Distance to the site's neighbours and change in volume per atom for a set of point defects in crystals that contain aluminium

The table below gives calculated values of the distance to the site's neighbours and change in volume per atom for 15 point defects in crystals that contain aluminium. All calculations used PET-MAD-S 1.6 as implemented in UPET.

| crystal | crystal structure | defect | mean distance to neighbours (Å) | change in volume (%) |
|---|---|---|---|---|
| Al2AsP | Pm | 8.33% C | 2.013 | -2.23 |
| AlBiO3 | R3c | 25% Sn | 2.055 | 6.42 |
| AlMo3C2N2 | P-3m1 | 25% O | 2.202 | 1.83 |
| AlGa2InSe6 | R3 | Co-doped, cell of 30 atoms | 2.445 | -1.76 |
| AlIr | CsCl type | 6.25% Ge | 2.600 | 0.32 |
| Al4Ni3Pt | P4/mmm | 16.7% Ag | 2.601 | 4.72 |
| AlAs | wurtzite | Sb-doped, cell of 48 atoms | 2.603 | 1.11 |
| AlGa3Sb4 | R3m | 16.7% Si | 2.629 | 0.01 |
| Al4CuPt3 | R3 | Li-doped, cell of 32 atoms | 2.664 | 0.47 |
| MgAl2Se2S2 | I4_1md | 12.5% Cl | 2.691 | 0.95 |
| Al4Sb3As | Amm2 | Cd-doped, cell of 32 atoms | 2.735 | 0.86 |
| Al3Cu2 | I4/mmm | Cd-doped, cell of 25 atoms | 2.831 | 1.81 |
| ZrAl3 | I4/mmm | 16.7% Ga | 2.925 | -0.63 |
| Zr2AlN | P6_3/mmc | 25% Ge | 3.039 | -0.45 |
| Sc3AlC | Pm-3m | 25% Ga | 3.169 | -0.75 |

Among the crystals listed, the largest distance to the site's neighbours is found for Sc3AlC with 25% Ga, at 3.169 Å, while Al2AsP with 8.33% C has the smallest, at 2.013 Å. The change in volume per atom and the distance to the site's neighbours do not appear to be related in any systematic way here. For AlMo3C2N2 with 25% O and Cd-doped Al3Cu2, the change in volume per atom is nearly identical (1.83 %, 1.81 %), while the distance to the site's neighbours differs clearly (2.202 Å, 2.831 Å).